### Bulk modulus, longitudinal speed of sound and elastic constant C44 for a set of crystals that contain aluminium

The table covers 9 crystals that contain aluminium. Their bulk modulus, longitudinal speed of sound and elastic constant C44 were not measured but calculated, using SevenNet-0 as implemented in SevenNet 0.13.0.

| crystal | structure | bulk modulus (GPa) | longitudinal speed of sound (km/s) | C44 (GPa) |
|---|---|---|---|---|
| ScAlCu2O4 | P-3m1 | 140 | 6.620 | 25.1 |
| AlInCu | half-Heusler | 73 | 3.949 | 14.2 |
| AlCo2W | P4/mmm | 229 | 5.245 | 87.2 |
| AlGa3O6 | R3 | 206 | 7.513 | 69.4 |
| TaAlCo2 | P4/mmm | 186 | 4.761 | 40.4 |
| Th2Al | I4/mcm | 72 | 3.112 | 16.9 |
| AlP | zinc blende | 86 | 7.415 | 39.4 |
| Al3InC2O2 | P3m1 | 136 | 7.041 | 50.6 |
| Sc2Al3GaIn2O12 | R3 | 167 | 7.226 | 71.1 |

In most pairs of crystals, the one with the higher elastic constant C44 also had the higher bulk modulus. Not every pair followed it. Th2Al had a higher elastic constant C44 than AlInCu (16.9 GPa against 14.2 GPa), but a bulk modulus of 72 GPa, which was lower than the 73 GPa of AlInCu. The elastic constant C44 ranged from 14.2 GPa for AlInCu to 87.2 GPa for AlCo2W.